# Table of effective electron mass, elastic constant C11 and Poisson's ratio for crystals that contain chlorine

Calculations with PBEsol in VASP gave the effective electron mass, elastic constant C11 and Poisson's ratio of the 8 crystals that contain chlorine shown below.

```
crystal     structure  electron mass (mₑ)  C11 (GPa)  Poisson's ratio
Sc3C2Cl         P-3m1                0.31     252.19             0.23
BaClF          P4/nmm                0.54      78.31             0.31
K2CdCl4        I4/mmm                0.49      45.30             0.33
Cs2InAgCl6      Fm-3m                0.26      50.50             0.33
CsCl        rock salt                0.40      34.35             0.30
AlAgCl4         P-42c                0.44      10.23             0.35
CsGeBrCl2      P4/mmm                0.07      64.15             0.27
Cs2AgAsCl6      Fm-3m                0.33      53.22             0.33
```

Of all entries, Sc3C2Cl has the highest elastic constant C11, at 252.19 GPa. AlAgCl4 has the lowest, at 10.23 GPa. A higher elastic constant C11 generally goes with a lower Poisson's ratio. An exception is Cs2AgAsCl6. With a higher elastic constant C11 than CsCl (53.22 GPa and 34.35 GPa), it has the higher Poisson's ratio (0.33 and 0.30).